## Films that contain boron and their mean nearest-neighbour distance and density of states near the Fermi level

The table lists 10 films that contain boron. For each, it gives the mean nearest-neighbour distance and density of states near the Fermi level. All values were calculated with r2SCAN in VASP.

```
crystal	crystal structure	film	mean nearest-neighbour distance (Å)	DOS within 0.2 eV of the Fermi level (states/eV per atom)
TaB2(11-20)	P6/mmm	6.2 Å	1.979	0.20
CrB4(010)	Pnnm	10.9 Å	1.766	0.28
HfB2(11-20)	P6/mmm	6.3 Å	1.996	0.33
ZrB2(11-20)	P6/mmm	4.7 Å	2.010	0.35
YNi2B2C(100)	I4/mmm	7.0 Å	1.825	0.45
ZrBeB(11-20)	P-6m2	6.8 Å	2.075	0.55
TaNiB2(001)	Pnma	4.1 Å	1.929	0.55
MoB(001)	Cmcm	9.2 Å	2.043	0.61
V3B2(100)	P4/mbm	8.5 Å	2.030	0.63
AlRe2B2(110)	Cmmm	5.9 Å	2.073	0.65
```

The density of states near the Fermi level and the mean nearest-neighbour distance tend to rise together. A higher density of states near the Fermi level usually comes with a larger mean nearest-neighbour distance. Some crystals may not follow. An exception is TaNiB2(001) compared with ZrB2(11-20). Its density of states near the Fermi level is higher: 0.55 states/eV per atom versus 0.35 states/eV per atom. Its mean nearest-neighbour distance is smaller: 1.929 Å versus 2.010 Å. The top value of the density of states near the Fermi level belongs to AlRe2B2(110): 0.65 states/eV per atom. The bottom value belongs to TaB2(11-20): 0.20 states/eV per atom.